### Density of states near the Fermi level and defect formation energy for a set of point defects in crystals that contain tin

For 11 point defects in crystals that contain tin, the density of states near the Fermi level and defect formation energy were calculated with PBE using SIESTA. The results are given in the table.

| crystal | crystal structure | defect | DOS within 0.4 eV of the Fermi level (states/eV per atom) | defect formation energy (eV) |
|---|---|---|---|---|
| CuAg5Sn2 | Pmm2 | Sn vacancy (site 1 of 2), cell of 31 atoms | 0.30 | 1.310 |
| SiGeSn2 | P3m1 | Li interstitial, cell of 37 atoms | 0.27 | -0.174 |
| Si2GeSnC2 | P3m1 | O interstitial, cell of 25 atoms | 0.09 | -2.042 |
| MnAuSn | half-Heusler | Sn vacancy, cell of 23 atoms | 0.35 | 2.716 |
| CaLaSn | P6_3/mmc | La vacancy, cell of 35 atoms | 0.67 | 0.664 |
| AgSn2 | fluorite | Sn vacancy, cell of 23 atoms | 0.44 | 0.493 |
| Si2Sn3 | R-3m | Sn vacancy (site 3 of 3), cell of 29 atoms | 0.24 | 1.179 |
| Ge2Sn | P-3m1 | Ge vacancy (next to 4 Ge), cell of 23 atoms | 0.31 | 1.839 |
| GeSn2C | P-4m2 | Sn interstitial, cell of 33 atoms | 0.22 | 2.388 |
| Au5Sn | R32 | Au vacancy (next to 9 Au and 3 Sn), cell of 23 atoms | 0.29 | 0.480 |
| Cd2SnSe3 | P-3m1 | Sn interstitial, cell of 25 atoms | 0.24 | 3.082 |

In this set of crystals, the density of states near the Fermi level does not follow the defect formation energy in any clear way. With 0.67 states/eV per atom, the density of states near the Fermi level of the La vacancy in CaLaSn is the highest in the set. With 0.09 states/eV per atom, that of the O interstitial in Si2GeSnC2 is the lowest. Only neutral defects are considered, with the pure elements as reservoirs for the exchanged atoms.